We calculated the density of states near the Fermi level and surface energy of 14 films with (10-11) faces with PBEsol, using the unnamed plane-wave code. The results are summarized in the table.

| crystal | crystal structure | film | DOS within 0.2 eV of the Fermi level (states/eV per atom) | surface energy (J/m²) |
|---|---|---|---|---|
| NbB2(10-11) | P6/mmm | 4.2 Å | 0.28 | 2.5 |
| AgAu4(10-11) | R-3m | 5.0 Å | 0.30 | 1.1 |
| Ag3Au2(10-11) | R-3m | 9.9 Å | 0.31 | 1.2 |
| TiB2(10-11) | P6/mmm | 10.1 Å | 0.31 | 3.5 |
| VB2(10-11) | P6/mmm | 15.6 Å | 0.37 | 2.4 |
| In3Au2Sn(10-11) | R-3m | 4.0 Å | 0.59 | 0.7 |
| Ta2N(10-11) | P-31m | 10.0 Å | 0.63 | 3.2 |
| Ir3W(10-11) | P6_3/mmc | 16.1 Å | 0.73 | 3.7 |
| AlGaFe3(10-11) | R-3m | 12.5 Å | 0.75 | 2.1 |
| Fe2Ni3(10-11) | R-3m | 8.5 Å | 1.08 | 2.8 |
| Ni2Cu3(10-11) | R-3m | 4.3 Å | 1.11 | 2.3 |
| Ti(10-11) | P6/mmm | 15.9 Å | 1.28 | 2.2 |
| Pt4Os(10-11) | R-3m | 7.1 Å | 1.33 | 2.3 |
| Ni4Pd(10-11) | R-3m | 4.4 Å | 1.79 | 2.4 |

The density of states near the Fermi level does not follow the surface energy in any clear way across this set. The mean density of states near the Fermi level is 1.33 states/eV per atom among the 3 crystals that contain nickel and 0.63 states/eV per atom among those that do not.